# Calculated basal-plane product of resistivity and mean free path and basal-plane Drude plasma energy of crystals of space group P4/mmm

The table collects optB86b-vdW results from VASP 6.6.1 for the basal-plane product of resistivity and mean free path and basal-plane Drude plasma energy of 8 crystals of space group P4/mmm.

| crystal | basal-plane product of resistivity and mean free path (×10⁻¹⁶ Ω m²) | basal-plane Drude plasma energy (eV) |
|---|---|---|
| ZnNi | 13.15 | 5.46 |
| AlRu2Si | 8.91 | 6.60 |
| AgPt | 6.94 | 7.53 |
| NiCu | 5.95 | 6.07 |
| NbIr | 5.67 | 7.86 |
| AgRh | 5.38 | 6.90 |
| NiW | 5.37 | 7.08 |
| CuIr | 4.02 | 8.00 |

With 8.00 eV, CuIr tops the table in basal-plane Drude plasma energy, and ZnNi comes last with 5.46 eV. The data show a broad trend in which the basal-plane Drude plasma energy is lower where the basal-plane product of resistivity and mean free path is larger. The tendency does not hold for AgPt and AgRh. With a basal-plane product of resistivity and mean free path of 6.94 ×10⁻¹⁶ Ω m², AgPt exceeds AgRh (5.38 ×10⁻¹⁶ Ω m²) in this respect, but its basal-plane Drude plasma energy of 7.53 eV is higher than that of AgRh, which is 6.90 eV.